## Notes on density and density of states near the Fermi level in elemental crystals

For each of 11 elemental crystals, the density and density of states near the Fermi level were calculated with PBE+D3, using Quantum ESPRESSO, and are entered in the table.

```
crystal    density (g/cm³)  DOS within 0.2 eV of the Fermi level (states/eV per atom)
Sr (hcp)             2.677                                                        1.4
Sb (fcc)             7.579                                                        0.7
Se (Pbam)            5.742                                                        0.5
Al (fcc)             2.792                                                        0.4
Cu (hcp)             9.344                                                        0.3
Cu (bcc)             9.375                                                        0.3
Cu (fcc)             9.373                                                        0.3
Ag (hcp)            10.666                                                        0.3
Ag (R-3m)           10.563                                                        0.3
Au (fcc)            19.044                                                        0.3
Ag (bcc)            10.503                                                        0.3
```

The highest density in the table is that of Au (19.044 g/cm³), the lowest that of Sr (2.677 g/cm³). In crystals whose density is higher, the density of states near the Fermi level is mostly lower. Against the trend, Sb has a density of states near the Fermi level of 0.7 states/eV per atom, higher than the 0.4 states/eV per atom of Al, even though its density of 7.579 g/cm³ is higher than the 2.792 g/cm³ of Al.